# Density of states near the Fermi level and surface energy of films that contain aluminium

For 11 films that contain aluminium, the density of states near the Fermi level and surface energy were calculated with LDA. The calculations were run in CP2K, and the results are collected in the table below.

```
crystal        crystal structure    film  DOS within 0.2 eV of the Fermi level (states/eV per atom)  surface energy (J/m²)
Ti2AlMo(110)             Heusler   6.7 Å                                                        1.1                    2.4
TiAl2Cu(100)              Pmn2_1   4.1 Å                                                        0.9                    1.8
TiAl4(110)                  C2/m   9.0 Å                                                        0.6                    1.5
ZrAlC2(110)               P4/mmm  11.4 Å                                                        0.6                    1.4
AlCo(110)              CsCl type  10.0 Å                                                        0.6                    2.5
Al2CoCu(110)              P4/mmm   8.0 Å                                                        0.5                    1.9
YAl(110)               CsCl type  12.6 Å                                                        0.5                    1.4
Al2GaAs3(001)               Immm  22.4 Å                                                        0.5                    0.9
Al6Ga(100)                  C2/m  14.1 Å                                                        0.4                    1.0
AlSb(110)                   Cmcm  16.7 Å                                                        0.4                    0.5
Al2CuAg(110)                P4mm   8.0 Å                                                        0.4                    1.3
```

The surface energy ranges from 0.5 J/m² for AlSb(110) to 2.5 J/m² for AlCo(110). In general, the density of states near the Fermi level rises with the surface energy, though not in every case. The tendency does not hold for Al2CoCu(110) and ZrAlC2(110): Al2CoCu(110) has the higher surface energy, 1.9 J/m² against 1.4 J/m², but a lower density of states near the Fermi level, 0.5 states/eV per atom against 0.6 states/eV per atom. The 3 crystals that contain titanium have a mean surface energy of 1.9 J/m². For the others, the mean is 1.4 J/m².